Values of work function and density of states near the Fermi level for 7 films with (11-20) faces are given below. They were calculated with CP2K at the PBEsol level. Relaxation of the structures was done earlier with PBE, not with the method used here.

```
crystal         crystal structure   film  work function (eV)  DOS within 0.2 eV of the Fermi level (states/eV per atom)
HfVN2(11-20)                P-6m2  7.4 Å                3.91                                                      0.675
Nb2C(11-20)             CdI2 type  7.8 Å                3.51                                                      0.622
AlRuW(11-20)                 P3m1  4.2 Å                4.11                                                      0.967
WMoN2(11-20)                 P3m1  4.4 Å                3.83                                                      0.478
HfAl(11-20)               WC type  9.2 Å                3.26                                                      0.693
HfNbAlC(11-20)              P-3m1  8.0 Å                3.44                                                      0.665
MnCrTe2(11-20)                R3m  8.9 Å                4.81                                                      0.627
```

We find no clear trend of the work function with the density of states near the Fermi level in this set. The density of states near the Fermi level ranges from 0.478 states/eV per atom for WMoN2(11-20) to 0.967 states/eV per atom for AlRuW(11-20).